For 10 crystals that contain cobalt, the table gives the mean nearest-neighbour distance and formation energy as obtained from MACE-MPA-0 calculations carried out with MACE. Unlike the other columns, the mean atomic mass needs no calculation. It is fixed by the formula alone.

| crystal | structure | mean nearest-neighbour distance (Å) | formation energy (eV/atom) | mean atomic mass (u) |
|---|---|---|---|---|
| BaLi9Co2 | P6/mmm | 2.6589 | 0.2533 | 26.5 |
| CoNi2Cu4 | Imm2 | 2.4854 | 0.0752 | 61.5 |
| Co5Pd2 | C2/m | 2.4833 | 0.0537 | 72.5 |
| Co3Ni3Mo2 | Pmmm | 2.5198 | 0.0242 | 68.1 |
| MnFeCo2Ni4 | Pmm2 | 2.4897 | -0.0638 | 57.9 |
| InCo4Ge3 | R3 | 2.4092 | -0.0739 | 71.1 |
| Fe3CoNi8 | Pmmm | 2.4976 | -0.0797 | 58.0 |
| CoNi2Ir3Si3 | P3m1 | 2.3486 | -0.2172 | 93.0 |
| CoNiIrSi6 | P3m1 | 2.3365 | -0.4458 | 53.2 |
| CeYCo6B4 | P6/mmm | 2.2171 | -0.4835 | 52.2 |

The formation energy and the mean nearest-neighbour distance go roughly hand in hand: a higher formation energy usually comes with a larger mean nearest-neighbour distance. Co5Pd2 and Fe3CoNi8 show that the rule can fail. The formation energy is higher for Co5Pd2 (0.0537 eV/atom) than for Fe3CoNi8 (-0.0797 eV/atom), whereas the mean nearest-neighbour distance is smaller for Co5Pd2 (2.4833 Å) than for Fe3CoNi8 (2.4976 Å).

A further exception is found for CoNi2Cu4 and Co3Ni3Mo2. The formation energy of CoNi2Cu4 is higher (0.0752 eV/atom against 0.0242 eV/atom), yet its mean nearest-neighbour distance is smaller (2.4854 Å against 2.5198 Å). Of the crystals listed, BaLi9Co2 has the highest formation energy, 0.2533 eV/atom, and CeYCo6B4 the lowest, -0.4835 eV/atom.